### Computed mean nearest-neighbour distance, formation energy and density of crystals of space group P6_3/mmc that contain antimony

In VASP, we ran PBEsol calculations on 7 crystals of space group P6_3/mmc that contain antimony. The table holds the resulting mean nearest-neighbour distance, formation energy and density. The column with the mean atomic mass was not calculated in the simulations but taken from the formula of each crystal.

| crystal | mean nearest-neighbour distance (Å) | formation energy (eV/atom) | density (g/cm³) | mean atomic mass (u) |
|---|---|---|---|---|
| EuAuSb | 2.914 | −0.895 | 10.3 | 156.90 |
| Ba3SbN | 2.864 | −0.960 | 5.7 | 109.55 |
| Pt2Sb3 | 2.758 | −0.315 | 11.3 | 151.09 |
| ZrNi2Sb | 2.581 | −0.622 | 8.8 | 82.59 |
| HfNi2Sb | 2.561 | −0.584 | 11.3 | 104.41 |
| TiNi2Sb | 2.502 | −0.470 | 8.3 | 71.75 |
| NiSb | 2.482 | 0.055 | 7.3 | 90.23 |

As a tendency, a crystal with a larger mean nearest-neighbour distance has a lower formation energy. Pt2Sb3 and HfNi2Sb go against this tendency. The mean nearest-neighbour distance is 2.758 Å for Pt2Sb3 and 2.561 Å for HfNi2Sb, so it is larger for Pt2Sb3, but the formation energy of Pt2Sb3 is higher: −0.315 eV/atom compared with −0.584 eV/atom. The highest formation energy in the table belongs to NiSb and the lowest formation energy to Ba3SbN. Averaged over the 4 crystals that contain nickel, the formation energy comes to −0.405 eV/atom. The other crystals average −0.723 eV/atom. Look at the series TiNi2Sb −0.470 eV/atom, ZrNi2Sb −0.622 eV/atom, HfNi2Sb −0.584 eV/atom. One element goes down its group, and the formation energy does not change in one direction only.